# Data brief: shear modulus, elastic constant C44, mean nearest-neighbour distance and elastic constant C33 of crystals of space group P3m1

For 16 crystals of space group P3m1, the shear modulus, elastic constant C44, mean nearest-neighbour distance and elastic constant C33 were calculated with PET-MAD-S 1.6 using UPET 0.3.1. The results are tabulated below.

| crystal | shear modulus (GPa) | C44 (GPa) | mean nearest-neighbour distance (Å) | C33 (GPa) |
|---|---|---|---|---|
| TiTa2Nb3N6 | 218 | 203.9 | 2.2068 | 697 |
| Zr2HfCN2 | 147 | 170.8 | 2.2848 | 366 |
| TaV2Si3C6 | 116 | 93.0 | 1.9210 | 410 |
| AlB2AsP2 | 87 | 76.3 | 2.0360 | 301 |
| Al2CuRh | 59 | 52.6 | 2.4898 | 265 |
| Ga3P2N | 58 | 53.9 | 2.1548 | 227 |
| GaAlAs2 | 40 | 32.5 | 2.4566 | 147 |
| ScAlIn4As4N2 | 25 | 19.6 | 2.3164 | 142 |
| Ga2In4Sb3As3 | 24 | 22.6 | 2.6367 | 103 |
| GePb2C | 23 | 22.1 | 2.4317 | 102 |
| CaZnCdSb2 | 21 | 15.0 | 2.8727 | 69 |
| Ga2In2BiSbP2 | 21 | 20.4 | 2.5817 | 104 |
| LiCuBrCl | 10 | 7.7 | 2.3798 | 58 |
| Ca2PCl | 10 | 2.1 | 2.8046 | 73 |
| CdHg2Te3 | 9 | 7.2 | 2.8411 | 59 |
| MgSnTeSe | 5 | 11.2 | 2.7334 | 34 |

Where the shear modulus was higher, the mean nearest-neighbour distance was usually smaller. Ga2In4Sb3As3 and LiCuBrCl went against this tendency. Ga2In4Sb3As3 had the higher shear modulus (24 GPa against 10 GPa), yet its mean nearest-neighbour distance (2.6367 Å) was larger than that of LiCuBrCl (2.3798 Å). The mean nearest-neighbour distance was largest for CaZnCdSb2, with 2.8727 Å, and smallest for TaV2Si3C6, with 1.9210 Å.